The table below lists the lattice parameter c, maximum zone-centre phonon frequency without LO shift, formation energy and minimum optical phonon frequency of 8 crystals of the NiAs type, all calculated with SevenNet-l3i5 in SevenNet.

```
crystal   c (Å)  max. phonon at Γ, no LO shift (cm⁻¹)  formation energy (eV/atom)  min. optical phonon at Γ (cm⁻¹)
NiS      5.2017                                   299                       -0.28                             98.5
NiSe     5.2059                                   256                       -0.24                             73.0
NiTe     5.2705                                   228                       -0.21                             12.7
AuSn     5.8169                                   109                       -0.19                             38.4
PdSe     5.8578                                   125                       -0.25                            -25.6
MoP      6.5363                                   404                       -0.58                            109.5
TiSe     6.8288                                   204                       -1.11                            152.0
CuIr     8.6575                                   240                        0.13                             45.7
```

Looking down the column, CuIr has the highest formation energy in the table (0.13 eV/atom), while TiSe has the lowest (-1.11 eV/atom). Next, compare formation energy and minimum optical phonon frequency. In this table, a higher formation energy usually goes along with a lower minimum optical phonon frequency. Exceptions do occur, such as CuIr compared with PdSe. With 0.13 eV/atom against -0.25 eV/atom, CuIr has the higher formation energy, but its minimum optical phonon frequency (45.7 cm⁻¹) is higher than that of PdSe (-25.6 cm⁻¹). If we average separately, the 3 crystals that contain selenium reach a mean formation energy of -0.53 eV/atom, and the rest reach -0.23 eV/atom.

In this table, a negative phonon frequency stands for an imaginary frequency. An imaginary frequency tells us that the structure is not stable in this form.